Listed below are 7 crystals of space group P-4m2 with their density of states near the Fermi level, degree of spin polarisation near the Fermi level and maximum atomic spin moment, all calculated with RPBE using VASP 6.6.1. The structures were not relaxed with the method used here but with PBE.

| crystal | DOS within 0.2 eV of the Fermi level (states/eV per atom) | degree of spin polarisation (%) | max. spin moment of an atom (μB) |
|---|---|---|---|
| Cr3Ga2Fe3C2 | 0.8 | 32 | 1.6 |
| V3Ga2Fe3C2 | 0.9 | 30 | 1.9 |
| Ga2Fe3Mo3C2 | 0.8 | 27 | 1.9 |
| Mn3Ga2Fe3C2 | 0.8 | 31 | 2.1 |
| Nb3Ga2Fe3C2 | 0.7 | 48 | 2.2 |
| MnFeCo2Ni4 | 0.9 | 36 | 3.2 |
| MnFeNi4Pd2 | 0.7 | 48 | 3.6 |

The maximum atomic spin moment ranges from 1.6 μB for Cr3Ga2Fe3C2 to 3.6 μB for MnFeNi4Pd2. In general, the degree of spin polarisation near the Fermi level is higher where the maximum atomic spin moment is larger.

V3Ga2Fe3C2 and Cr3Ga2Fe3C2 are one exception to this tendency: V3Ga2Fe3C2 has the larger maximum atomic spin moment (1.9 μB against 1.6 μB), yet its degree of spin polarisation near the Fermi level is lower (30 % against 32 %). The mean maximum atomic spin moment is 3.0 μB for the 3 crystals that contain manganese and 1.9 μB for the others.